**Films with (100) faces: work function and density of states near the Fermi level**

Below are work function and density of states near the Fermi level of 8 films with (100) faces, calculated with TM using VASP 6.6.1. All structures had been relaxed with r2SCAN before these runs.

```
crystal          crystal structure    film  work function (eV)  DOS within 0.2 eV of the Fermi level (states/eV per atom)
Pd8Mo(100)                  I4/mmm   8.2 Å               4.898                                                      1.224
Al4CoNiRu2(100)             I4/mmm  10.4 Å               4.859                                                      0.625
ZnGaCuIr(100)                I-4m2   9.5 Å               4.526                                                      0.348
NbAl3(100)                  I4/mmm   9.6 Å               4.395                                                      0.451
LaCuAuGe2(100)               I-4m2   4.3 Å               4.040                                                      0.368
Hf2TiN3(100)                P2_1/m  10.8 Å               3.979                                                      0.408
HfNbO4(100)                P-42_1m   4.8 Å               3.744                                                      0.371
Zr2Sb(100)                  I4/mmm  10.2 Å               3.626                                                      1.069
```

- Pd8Mo(100) has the largest work function (4.898 eV), Zr2Sb(100) the smallest (3.626 eV).
- Sorting by the work function does not sort the density of states near the Fermi level in any clear way.
- Similar work function does not mean similar density of states near the Fermi level: Pd8Mo(100) and Al4CoNiRu2(100) have 4.898 eV and 4.859 eV, but 1.224 states/eV per atom and 0.625 states/eV per atom.